## Screening of crystals of space group I-4: band gaps

The table below lists the band gaps of 7 crystals of space group I-4, calculated with HSE06 in VASP. All structures were first relaxed using PBEsol, and the present calculations were performed on these relaxed structures. It should be added that the mean atomic mass follows from the formula alone and is not an outcome of the calculations.

| crystal | band gap (eV) | mean atomic mass (u) |
|---|---|---|
| ZrSi5N8 | 4.657 | 25 |
| Li2GePbS4 | 2.099 | 53 |
| Zr2HfTiO8 | 5.048 | 45 |
| BeTe4S | 0.000 | 92 |
| GeSnSe4 | 2.166 | 85 |
| LiZnPTe4 | 1.072 | 88 |
| AlGaCu2S4 | 2.635 | 44 |

For most pairs of crystals in the table, the one with the higher mean atomic mass has the smaller band gap. An exception is Zr2HfTiO8. Its mean atomic mass (45 u) is higher than that of ZrSi5N8 (25 u), yet its band gap, 5.048 eV, is larger than the 4.657 eV of ZrSi5N8. Among the crystals in the table, Zr2HfTiO8 has the largest band gap, at 5.048 eV, and BeTe4S has the smallest band gap, at 0.000 eV. Crystals that contain sulfur, 3 in number, show a mean band gap of 1.578 eV, while the others show 3.236 eV.